# Density and lattice parameter a for a set of crystals with the zinc-blende structure

We calculate the density and lattice parameter a of 9 crystals with the zinc-blende structure with PET-OMat-S, using UPET, and collect the values in the table below.

| crystal | density (g/cm³) | a (Å) |
|---|---|---|
| AgSe | 5.8 | 5.966 |
| TaAs | 8.7 | 5.805 |
| BeTe | 5.0 | 5.667 |
| NbP | 4.7 | 5.591 |
| PtSi | 9.3 | 5.423 |
| MoP | 5.3 | 5.417 |
| BeSe | 4.2 | 5.179 |
| BeS | 2.4 | 4.877 |
| BeO | 2.9 | 3.837 |

Where the density is higher, the lattice parameter a is mostly larger too. The tendency does not hold for PtSi and AgSe. With 9.3 g/cm³ against 5.8 g/cm³, PtSi has the higher density, yet its lattice parameter a is smaller: 5.423 Å against 5.966 Å. MoP and NbP form a further exception: MoP has the higher density (5.3 g/cm³ against 4.7 g/cm³), yet its lattice parameter a of 5.417 Å is smaller than the 5.591 Å of NbP.